The table lists distance to the site's neighbours and change in volume per atom for 12 point defects in crystals that contain tantalum, all calculated with PBEsol in the unnamed code.

<table>
<tr><th>crystal</th><th>crystal structure</th><th>defect</th><th>mean distance to neighbours (Å)</th><th>change in volume (%)</th></tr>
<tr><td>TiTaSi4</td><td>F222</td><td>Ge-doped, cell of 36 atoms</td><td>2.842</td><td>0.5</td></tr>
<tr><td>Ta</td><td>bcc</td><td>Cu-doped, cell of 32 atoms</td><td>2.796</td><td>-0.9</td></tr>
<tr><td>TaInO4</td><td>P2/c</td><td>25% Zn</td><td>2.114</td><td>-1.5</td></tr>
<tr><td>Ta2NbC3</td><td>P-3m1</td><td>Sn-doped, cell of 24 atoms</td><td>2.261</td><td>1.5</td></tr>
<tr><td>TiTaAl2</td><td>P4/mmm</td><td>Ga-doped, cell of 32 atoms</td><td>2.823</td><td>-0.2</td></tr>
<tr><td>Ta2O5</td><td>Pmmn</td><td>6.25% Lu</td><td>2.176</td><td>0.7</td></tr>
<tr><td>TaAlCoRu</td><td>P4mm</td><td>Ni-doped, cell of 32 atoms</td><td>2.784</td><td>-0.6</td></tr>
<tr><td>Hf3TaC4</td><td>P4/mmm</td><td>Mn-doped, cell of 32 atoms</td><td>2.251</td><td>-0.7</td></tr>
<tr><td>Ba3SrTa2O9</td><td>P6_3/m</td><td>S-doped, cell of 30 atoms</td><td>2.636</td><td>1.3</td></tr>
<tr><td>Ta2F</td><td>Fmmm</td><td>C-doped, cell of 36 atoms</td><td>2.060</td><td>-0.2</td></tr>
<tr><td>TaVC2</td><td>R-3m</td><td>Zr-doped, cell of 28 atoms</td><td>2.237</td><td>1.0</td></tr>
<tr><td>TaGaO4</td><td>P2/c</td><td>Se-doped, cell of 24 atoms</td><td>2.395</td><td>6.1</td></tr>
</table>

With 2.842 Å, Ge-doped TiTaSi4 has the largest distance to the site's neighbours in the table, while C-doped Ta2F has the smallest, 2.060 Å. Comparing the distance to the site's neighbours with the change in volume per atom row by row gives no clear pattern. For the 3 crystals that contain carbon, the mean distance to the site's neighbours comes to 2.250 Å. The other crystals give a mean of 2.514 Å.